Calculations with PBE+D3(BJ) in VASP were carried out for 7 crystals that contain fluorine. The table gives the resulting effective electron mass and minimum direct gap.

```
crystal           electron mass (mₑ)  minimum direct gap (eV)
GePbF8 (C2/m)                  0.869                    2.240
SnBr2F2 (Cmmm)                 0.385                    1.271
AsPN2F4 (Cm)                   0.931                    3.737
SbPF10 (P-1)                   1.259                    4.090
Ba2SnPbF8 (P4mm)               0.638                    3.445
GeSnF8 (C2/m)                  0.651                    3.541
HgIF (P-4m2)                   0.140                    0.584
```

The largest minimum direct gap in the table belongs to SbPF10, at 4.090 eV. The smallest belongs to HgIF, at 0.584 eV. A larger effective electron mass generally goes together with a larger minimum direct gap in this table. Comparing GePbF8 with Ba2SnPbF8 gives a counterexample. The effective electron mass is larger for GePbF8 (0.869 mₑ against 0.638 mₑ), while the minimum direct gap is smaller (2.240 eV against 3.445 eV).